For 11 point defects in crystals that contain nitrogen, the table gives the distance to the site's neighbours, substitution energy and change in volume per atom obtained from SevenNet-l3i5 calculations in SevenNet 0.13.0.

| crystal | crystal structure | defect | mean distance to neighbours (Å) | substitution energy (eV) | change in volume (%) |
|---|---|---|---|---|---|
| ZrSi2Ge2SnN8 | Pm | Sb-doped, cell of 42 atoms | 2.021 | 1.654 | 1.3 |
| InAlN2 | R3m | O-doped, cell of 28 atoms | 2.129 | -2.767 | 0.0 |
| CuPN2 | I-42d | Fe-doped, cell of 32 atoms | 2.139 | 0.575 | 0.9 |
| Ti3Nb2N5 | C2/m | C-doped, cell of 30 atoms | 2.161 | 1.171 | 0.4 |
| ZrTiN2 | R-3m | Hf-doped, cell of 28 atoms | 2.239 | -0.295 | -0.3 |
| In2AsN | P3m1 | C-doped, cell of 36 atoms | 2.254 | 1.260 | -0.2 |
| TaNbN2 | P-6m2 | O-doped, cell of 48 atoms | 2.280 | -0.753 | -0.1 |
| Ti4NbN5 | C2/m | S-doped, cell of 30 atoms | 2.351 | 1.820 | 3.0 |
| YSc4N5 | R-3m | C-doped, cell of 30 atoms | 2.356 | 3.232 | 0.7 |
| ScGa2N3 | P6_3mc | Si-doped, cell of 48 atoms | 2.396 | 3.597 | 2.3 |
| Hf3N4 | I-43d | Bi-doped, cell of 28 atoms | 2.462 | 7.040 | 3.6 |

Where the substitution energy is higher, the distance to the site's neighbours is usually larger too. An exception is Sb-doped ZrSi2Ge2SnN8 against O-doped TaNbN2: Sb-doped ZrSi2Ge2SnN8 has the higher substitution energy of the two (1.654 eV against -0.753 eV), yet its distance to the site's neighbours of 2.021 Å is smaller than that of O-doped TaNbN2 (2.280 Å). The distance to the site's neighbours ranges from 2.021 Å for Sb-doped ZrSi2Ge2SnN8 to 2.462 Å for Bi-doped Hf3N4.